# Oxygen vacancies: outward shift of the neighbours and maximum shift of a host atom

Calculated with SevenNet-0+D3(BJ) in SevenNet: outward shift of the neighbours and maximum shift of a host atom of 8 oxygen vacancies.

```json
[
  {"crystal": "Ca2VO3", "crystal structure": "C2/m", "defect": "O vacancy (next to 3 Ca and 3 V), cell of 47 atoms", "mean outward shift of neighbours (Å)": 0.017, "max. shift of a host atom (Å)": 0.06},
  {"crystal": "Mg4HfTiO8", "crystal structure": "P222_1", "defect": "O vacancy (site 1 of 4), cell of 27 atoms", "mean outward shift of neighbours (Å)": 0.001, "max. shift of a host atom (Å)": 0.09},
  {"crystal": "SnO2", "crystal structure": "P4_2/mnm", "defect": "O vacancy, cell of 23 atoms", "mean outward shift of neighbours (Å)": -0.046, "max. shift of a host atom (Å)": 0.11},
  {"crystal": "GeSn3O8", "crystal structure": "Cmmm", "defect": "O vacancy (site 2 of 3), cell of 23 atoms", "mean outward shift of neighbours (Å)": -0.057, "max. shift of a host atom (Å)": 0.18},
  {"crystal": "Si3GeO8", "crystal structure": "Cmmm", "defect": "O vacancy (site 3 of 3), cell of 23 atoms", "mean outward shift of neighbours (Å)": -0.012, "max. shift of a host atom (Å)": 0.18},
  {"crystal": "Au2O3", "crystal structure": "Fdd2", "defect": "O vacancy (2-fold site), cell of 29 atoms", "mean outward shift of neighbours (Å)": -0.150, "max. shift of a host atom (Å)": 0.18},
  {"crystal": "SiO2", "crystal structure": "I-4m2", "defect": "O vacancy (site 3 of 3), cell of 29 atoms", "mean outward shift of neighbours (Å)": -0.275, "max. shift of a host atom (Å)": 0.28},
  {"crystal": "SiGeO4", "crystal structure": "P2_1", "defect": "O vacancy (site 3 of 4), cell of 23 atoms", "mean outward shift of neighbours (Å)": -0.320, "max. shift of a host atom (Å)": 0.95}
]
```

Outward shift of the neighbours and maximum shift of a host atom tend to move in opposite directions. A larger outward shift of the neighbours usually comes with a smaller maximum shift of a host atom. The tendency does not always hold. For the O vacancy in Si3GeO8, the outward shift of the neighbours is larger than for the O vacancy in SnO2 (-0.012 Å against -0.046 Å), and still its maximum shift of a host atom is larger (0.18 Å against 0.11 Å). Of the crystals listed, 3 contain silicon. For them the maximum shift of a host atom averages 0.47 Å. The remaining crystals average 0.12 Å. Of all entries, the O vacancy in SiGeO4 shows the largest maximum shift of a host atom (0.95 Å) and the O vacancy in Ca2VO3 the smallest (0.06 Å).